# Crystals of space group Pm-3m: shear modulus, longitudinal speed of sound and transverse speed of sound

The table lists the shear modulus, longitudinal speed of sound and transverse speed of sound of 8 crystals of space group Pm-3m, which we calculate with vdW-DF-cx in SIESTA 5.4.2.

```
crystal  shear modulus (GPa)  longitudinal speed of sound (km/s)  transverse speed of sound (km/s)
Ca3PbO                  49.9                                4.94                              3.13
Sr3PbO                  39.5                                4.09                              2.57
Ba3PbO                  28.0                                3.46                              2.07
Na4BrF3                 19.8                                4.56                              2.72
Li4H3I                  18.8                                4.91                              3.07
S                       17.7                                6.11                              2.38
Li4HI3                  16.4                                3.57                              2.17
Na4Br3F                 14.3                                3.78                              2.19
```

- The transverse speed of sound ranges from 2.07 km/s for Ba3PbO to 3.13 km/s for Ca3PbO.
- Crystals with a higher longitudinal speed of sound mostly have a higher transverse speed of sound as well.
- An exception is S, whose longitudinal speed of sound of 6.11 km/s is higher than that of Na4BrF3 (4.56 km/s), while its transverse speed of sound, 2.38 km/s, is lower than that of Na4BrF3, 2.72 km/s.